The 6 crystals that contain silver in the table are listed with their maximum atomic spin moment, density of states near the Fermi level and degree of spin polarisation near the Fermi level. These were obtained from calculations with LDA in GPAW 26.7.0. The crystal structures had been relaxed with PBE beforehand. Unlike the other columns, the mean atomic mass is fixed by the chemical formula.

| crystal | structure | mean atomic mass (u) | max. spin moment of an atom (μB) | DOS within 0.2 eV of the Fermi level (states/eV per atom) | degree of spin polarisation (%) |
|---|---|---|---|---|---|
| CdNiAg3Se4 | P-43m | 90.1 | 0.254 | 0.80 | 0.3 |
| MnAl2Ag | P4/mmm | 54.2 | 1.866 | 0.50 | 30.3 |
| AlCoAg | P3m1 | 64.6 | 0.984 | 0.83 | 44.4 |
| Ga2FeAg | Amm2 | 75.8 | 2.208 | 0.64 | 54.0 |
| AlCo2Ag2Bi | P3m1 | 94.9 | 1.291 | 1.18 | 63.6 |
| CoCu4Ag | Cm | 70.2 | 1.369 | 0.98 | 66.8 |

- The degree of spin polarisation near the Fermi level and the density of states near the Fermi level tend to rise together.
- MnAl2Ag and CdNiAg3Se4 run against this tendency. MnAl2Ag has the higher degree of spin polarisation near the Fermi level, 30.3 % against 0.3 %, but its density of states near the Fermi level, 0.50 states/eV per atom, is lower than the 0.80 states/eV per atom of CdNiAg3Se4.
- For the 3 crystals that contain cobalt, the degree of spin polarisation near the Fermi level averages 58.3 %, compared with 28.2 % for all others.
- Highest value of degree of spin polarisation near the Fermi level: CoCu4Ag, 66.8 %. Lowest value: CdNiAg3Se4, 0.3 %.